The table lists maximum zone-centre phonon frequency without LO shift, longitudinal speed of sound and elastic constant C44 for 15 crystals of space group Pm-3m. All values were calculated with PET-OMat-S in UPET 0.3.1.

\begin{tabular}{lrrr}
\hline
crystal & max. phonon at Γ, no LO shift (cm⁻¹) & longitudinal speed of sound (km/s) & C44 (GPa) \\
\hline
ZnSn3S4 & 126 & 4.287 & 16.15 \\
Ge4SeS3 & 141 & 4.653 & 19.48 \\
Zn4TeSe3 & 151 & 3.783 & 24.76 \\
ZnIr3N & 285 & 4.481 & 51.31 \\
Sc3AlGe & 371 & 6.011 & 22.23 \\
GaCd3C & 383 & 3.152 & 9.83 \\
Sc3AlSi & 462 & 6.674 & 23.44 \\
Ti3NbN4 & 553 & 8.768 & 119.45 \\
ZnCo3N & 584 & 6.246 & 82.18 \\
Ta3NbC4 & 586 & 6.566 & 136.11 \\
Mn3GaN & 586 & 5.688 & 62.07 \\
Cr3GaN & 644 & 6.559 & 64.04 \\
LiCo3C & 645 & 6.641 & 58.20 \\
Fe4C & 656 & 5.988 & 31.05 \\
BaB6 & 1077 & 8.285 & 99.57 \\
\hline
\end{tabular}

Of all crystals listed, BaB6 has the highest maximum zone-centre phonon frequency without LO shift (1077 cm⁻¹) and ZnSn3S4 the lowest (126 cm⁻¹). In most cases, the crystal with the higher elastic constant C44 also has the higher maximum zone-centre phonon frequency without LO shift. Compare Ti3NbN4 with Fe4C. The elastic constant C44 is 119.45 GPa for Ti3NbN4 and 31.05 GPa for Fe4C. The maximum zone-centre phonon frequency without LO shift is 553 cm⁻¹ for Ti3NbN4 and 656 cm⁻¹ for Fe4C, so Ti3NbN4 has the lower maximum zone-centre phonon frequency without LO shift despite its higher elastic constant C44. Splitting the table, the 4 crystals that contain zinc average 286 cm⁻¹ in maximum zone-centre phonon frequency without LO shift. The others average 555 cm⁻¹.